Point defects in crystals that contain aluminium: computed substitution energy, maximum gap near the Fermi level, distance to the site's neighbours and change in volume per atom

Listed are 12 point defects in crystals that contain aluminium with their substitution energy, maximum gap near the Fermi level, distance to the site's neighbours and change in volume per atom, all calculated with PBEsol as implemented in the unnamed code.

```
crystal,crystal structure,defect,substitution energy (eV),max. gap near the Fermi level (eV),mean distance to neighbours (Å),change in volume (%)
RbKAl2F8,Cmmm,"Si-doped, cell of 24 atoms",5.5,6.305,1.7616,3.8
AlAuAsBr,Cc,"Ga-doped, cell of 32 atoms",0.5,1.377,2.6554,0.4
AlGa3As2P2,Cm,"Ge-doped, cell of 32 atoms",1.5,1.047,2.4527,0.7
AlAs,wurtzite,"P-doped, cell of 48 atoms",-0.3,1.654,2.3890,-0.5
AlAgO2,P6_3/mmc,"Pb-doped, cell of 32 atoms",0.3,0.513,2.2900,1.9
Al3In5As4P4,Cm,"Cd-doped, cell of 32 atoms",0.7,0.509,2.5698,-0.4
TaAlO4,C2/m,"Cl-doped, cell of 36 atoms",5.7,3.522,2.4680,2.8
TiAl2O5,Cmcm,"Zn-doped, cell of 48 atoms",6.1,2.824,2.0336,1.2
AlN,wurtzite,"C-doped, +2.4% biaxial strain in the (0001) plane, cell of 48 atoms",4.8,3.026,1.9764,0.0
SrAlGaS4,P4/nbm,"Sn-doped, cell of 28 atoms",3.3,2.014,2.5417,1.3
YAlAsP,Pmm2,"S-doped, cell of 32 atoms",-1.0,0.466,2.5838,-0.5
Al3CuP2Se2,P-4m2,"S-doped, cell of 32 atoms",0.3,0.653,2.4255,-0.5
```

Where the substitution energy is higher, the change in volume per atom is mostly larger too. C-doped AlN and Pb-doped AlAgO2 go against this tendency: C-doped AlN has the higher substitution energy (4.8 eV against 0.3 eV), yet its change in volume per atom is smaller (0.0 % against 1.9 %). For the 5 crystals that contain arsenic, the mean change in volume per atom comes to −0.1 %, while the other crystals give 1.5 %.

Each defect is neutral, and atoms that are added or removed are exchanged with the pure elements.